# Crystals of space group C2/m that contain phosphorus: shear modulus, density and formation energy

The table below lists shear modulus, density and formation energy for 14 crystals of space group C2/m that contain phosphorus, calculated with MACE-MPA-0 in MACE. The mean atomic mass is not a calculated result. It follows from the formula.

```
crystal      shear modulus (GPa)  mean atomic mass (u)  density (g/cm³)  formation energy (eV/atom)
Ta3Nb4P7                   74.91                    81              8.5                      -0.642
Co3Bi2P2                   29.33                    94              9.2                      -0.082
Sb4PClO4                   13.66                    62              5.4                      -0.991
YSc3In2P6                  40.93                    53              4.3                      -0.902
Bi4PClO4                   22.38                    97              7.9                      -1.025
Ta2Nb5P7                   69.05                    75              7.8                      -0.643
YSc3In2P5N                 41.29                    52              4.5                      -0.836
Eu3Zn6As4P2                32.45                    81              6.3                      -0.713
TaAsP                      80.14                    96              9.4                      -0.545
MoP2                       88.65                    53              5.9                      -0.466
Bi4PBrO4                   20.09                   101              8.2                      -0.991
Nb2As3P                    74.28                    74              6.9                      -0.568
Ta2As3P                    77.39                   103              9.6                      -0.485
Y4PIO4                     36.18                    58              5.1                      -2.925
```

MoP2 has the highest shear modulus, 88.65 GPa, and Sb4PClO4 the lowest, 13.66 GPa. The table shows a tendency for formation energy to be higher where shear modulus is higher. An exception: Ta3Nb4P7 has a shear modulus of 74.91 GPa against 29.33 GPa for Co3Bi2P2, so the higher value, but a formation energy of -0.642 eV/atom against -0.082 eV/atom, which is lower. The 4 entries that contain oxygen have an average shear modulus of 23.08 GPa, compared with 60.84 GPa for all other entries.